## Band gaps for a set of crystals that contain rubidium

The values below are calculated, not measured. They give the band gaps of 13 crystals that contain rubidium, from LDA (VWN) runs in FLEUR MaX-R8.1. The atomic positions and cells had been relaxed with PBE before these runs. The calculations do not give the mean atomic mass. We obtain it from the formula.

```
crystal            structure  band gap (eV)  mean atomic mass (u)
Rb2InAuI6             P4/mmm           0.00                124.41
RbGeI3      cubic perovskite           0.59                107.76
RbLuSe2                 R-3m           1.82                104.59
RbVBr3              P6_3/mmc           0.16                 75.22
CsRbSr2Cl6              Amm2           4.77                 60.63
RbSrCl3                 Cmcm           4.72                 55.89
RbF                rock salt           5.16                 52.23
RbCdF3      cubic perovskite           2.83                 50.97
RbVCl3              P6_3/mmc           0.00                 48.55
RbH                rock salt           2.53                 43.24
Rb3NaH4                Pm-3m           1.27                 35.43
RbNaH2                P4/mmm           1.76                 27.62
RbNa3H4                Pm-3m           2.22                 19.81
```

For these crystals, the band gap and the mean atomic mass do not seem to be related.